Lattice parameter a and lattice thermal conductivity at 300 K across crystals of space group P-43m that contain phosphorus

For 12 crystals of space group P-43m that contain phosphorus, I give the lattice parameter a and lattice thermal conductivity at 300 K below. These are calculated values, obtained with PBEsol as implemented in VASP 6.6.1.

```
crystal  a (Å)  lattice thermal conductivity at 300 K (W/(m K))
In4BiP3   6.09                                                8
In4AsP3   5.93                                               39
Ga4BiP3   5.65                                               15
Al4SbP3   5.64                                               32
Ga4SbP3   5.61                                               28
Ga4As3P   5.61                                               33
Al3InP4   5.57                                               30
Al3GaP4   5.46                                               39
B4Sb3P    5.05                                              175
AlB3P4    4.78                                               92
GaB3P4    4.76                                               94
B4P3N     4.31                                              172
```

For lattice thermal conductivity at 300 K, the range runs from 8 W/(m K) for In4BiP3 up to 175 W/(m K) for B4Sb3P. As a rule, the lattice thermal conductivity at 300 K is lower where the lattice parameter a is larger, with some exceptions. Compare In4AsP3 with Ga4SbP3: In4AsP3 has the larger lattice parameter a (5.93 Å versus 5.61 Å), but a lattice thermal conductivity at 300 K (39 W/(m K)) that is higher than that of Ga4SbP3 (28 W/(m K)). Averaged over the 4 crystals that contain boron, the lattice thermal conductivity at 300 K is 133 W/(m K), against 28 W/(m K) for the rest.